Listed below are the work function, net spin moment per atom and density of states near the Fermi level of 7 films with (010) faces. The values were calculated with Quantum ESPRESSO 7.5 at the LDA level.

| crystal | crystal structure | film | work function (eV) | net moment per atom (μB) | DOS within 0.2 eV of the Fermi level (states/eV per atom) |
|---|---|---|---|---|---|
| Fe3CoNiPd(010) | Amm2 | 5.3 Å | 5.06 | 1.84 | 1.09 |
| Mn3SeS2(010) | Immm | 7.3 Å | 4.19 | 1.67 | 0.89 |
| MnNiP(010) | Pnma | 6.9 Å | 5.02 | 0.75 | 0.83 |
| MnCoSi(010) | Pnma | 3.5 Å | 4.81 | 1.30 | 0.83 |
| FeNiB2(010) | Amm2 | 5.6 Å | 5.10 | 0.19 | 0.59 |
| Li3AlCoNiO6(010) | – | 8 Å, Ni at the surface | 5.34 | 0.08 | 0.31 |
| Li2CuO2(010) | Immm | 5.4 Å | 3.53 | 0.18 | 0.21 |

In most cases, the net spin moment per atom is larger where the density of states near the Fermi level is higher. An exception is provided by Li3AlCoNiO6(010) and Li2CuO2(010): Li3AlCoNiO6(010) has the higher density of states near the Fermi level (0.31 states/eV per atom against 0.21 states/eV per atom), yet its net spin moment per atom is smaller (0.08 μB against 0.18 μB). The 3 crystals that contain manganese show a mean net spin moment per atom of 1.24 μB, compared with 0.57 μB for the remaining ones.